Calculated maximum atomic orbital moment and maximum atomic spin moment of crystals of four elements

The maximum atomic orbital moment and maximum atomic spin moment of 14 crystals of four elements were obtained from PBEsol+SOC calculations run in VASP, and the results are tabulated here. Before these calculations, all structures had been relaxed with r2SCAN. No calculation was needed for the mean atomic mass, which followed from the formula.

| crystal | structure | max. orbital moment of an atom (μB) | max. spin moment of an atom (μB) | mean atomic mass (u) |
|---|---|---|---|---|
| Mn3Cd2Re3Ge4 | Cmmm | 0.10 | 2.9 | 103 |
| FeCoRuGe | P3m1 | 0.07 | 2.9 | 72 |
| CrWPO | P4/nmm | 0.03 | 2.9 | 71 |
| Al8FeRuOs2 | Pm | 0.02 | 0.8 | 63 |
| AlGaFe2Co4 | P4/nmm | 0.05 | 2.7 | 56 |
| NiCu2SnS4 | I-4 | 0.10 | 0.7 | 54 |
| Ti3Al2Ni2Cu3 | Amm2 | 0.00 | 0.4 | 51 |
| AlNi2Cu3O6 | C2/m | 0.06 | 0.8 | 36 |
| KLiMnCl6 | P312 | 0.00 | 2.9 | 35 |
| TiWSi2O8 | Imm2 | 0.01 | 0.2 | 35 |
| ZrTiV2O8 | P1 | 0.04 | 1.0 | 31 |
| Mg2ZnNiO4 | Pm | 0.20 | 1.5 | 30 |
| Ca2LiRuO6 | I4/m | 0.08 | 0.4 | 28 |
| Ti2CrSiC4 | P3m1 | 0.02 | 1.9 | 28 |

The 4 crystals that contain titanium had a mean maximum atomic orbital moment of 0.02 μB, the others one of 0.07 μB. Within this table, no clear connection was found between the maximum atomic spin moment of a crystal and its maximum atomic orbital moment.